**Point defects in crystals that contain manganese and their maximum atomic spin moment and density of states near the Fermi level**

This table presents the maximum atomic spin moment and density of states near the Fermi level of 9 point defects in crystals that contain manganese. The values were computed with PBEsol using Quantum ESPRESSO.

```
crystal,crystal structure,defect,max. spin moment of an atom (μB),DOS within 0.4 eV of the Fermi level (states/eV per atom)
Mn2NiPdSb2,R3m,"12.5% V, +2% biaxial strain in the (0001) plane",3.72,0.4
MnCo,CsCl type,"Pt-doped, cell of 32 atoms",2.71,0.9
TaMnSi,P-62m,"Ge-doped, cell of 27 atoms",0.73,0.7
TaNbMn4,F-43m,"Nb vacancy, cell of 23 atoms",0.01,1.4
Mn3W3C,Fd-3m,"C interstitial, cell of 29 atoms",0.01,0.9
Mn3Fe3Si2,P-6m2,25% Ga,1.60,1.0
Mn2Cu2SbAs,P4mm,"As-on-Sb antisite, cell of 24 atoms",3.27,0.4
Mn2ZnTe3,P-3m1,"Zn-on-Te antisite (next to 6 Mn), cell of 24 atoms",3.78,0.5
Li2MnFeO4,Pmm2,12.5% Mg,3.37,0.4
```

A higher density of states near the Fermi level is usually accompanied by a smaller maximum atomic spin moment in this table. Not every crystal fits. The Zn-on-Te antisite in Mn2ZnTe3 has a higher density of states near the Fermi level than the As-on-Sb antisite in Mn2Cu2SbAs (0.5 states/eV per atom against 0.4 states/eV per atom), but a larger maximum atomic spin moment (3.78 μB against 3.27 μB).